For 11 crystals that contain zirconium, we calculated the volume per atom, maximum zone-centre phonon frequency without LO shift and formation energy with MACE-MPA-0, using MACE. The results are collected in the following table. Keep in mind that the mean atomic mass comes from the chemical formula, not from the calculations.

```
crystal              volume per atom (Å³)  mean atomic mass (u)  max. phonon at Γ, no LO shift (cm⁻¹)  formation energy (eV/atom)
ZrHf2N (Cmmm)                        17.7                 115.6                                 401.1                     -0.9153
Sr2ZrSnO6 (Pmm2)                     14.3                  48.1                                 734.4                     -2.8461
ZrHf2NbS8 (P-4m2)                    20.2                  66.5                                 320.7                     -1.1260
ZrSi3O8 (P2/m)                        9.2                  25.3                                 886.7                     -2.8321
Zr2HfNbO8 (P-4m2)                    11.4                  48.5                                 645.7                     -3.2897
ZrTi2Pb3O9 (P4/mmm)                  13.4                  63.5                                 767.1                     -2.4537
BaZr2SnO6 (I-42m)                    14.8                  53.4                                 743.9                     -2.9282
PbZrO3 (P4mm)                        15.2                  69.3                                 551.9                     -2.5824
Zr3Hf2VN6 (C2)                       11.6                  63.8                                 499.0                     -1.6303
Zr4GeO10 (I4/mmm)                    11.1                  39.8                                 649.6                     -2.9747
Zr2HfTiS8 (I-42m)                    20.6                  55.4                                 332.1                     -1.2347
```

On the whole, a higher maximum zone-centre phonon frequency without LO shift tends to come with a smaller volume per atom. An exception: ZrTi2Pb3O9 has a maximum zone-centre phonon frequency without LO shift of 767.1 cm⁻¹ and Zr4GeO10 one of 649.6 cm⁻¹, so the maximum zone-centre phonon frequency without LO shift of ZrTi2Pb3O9 is higher. Even so, the volume per atom of ZrTi2Pb3O9 (13.4 Å³) is larger than that of Zr4GeO10 (11.1 Å³). Among the entries, 7 crystals contain oxygen. Their maximum zone-centre phonon frequency without LO shift averages 711.3 cm⁻¹, and that of the other crystals 388.2 cm⁻¹. Looking at the maximum zone-centre phonon frequency without LO shift column, the values range from 320.7 cm⁻¹ for ZrHf2NbS8 up to 886.7 cm⁻¹ for ZrSi3O8.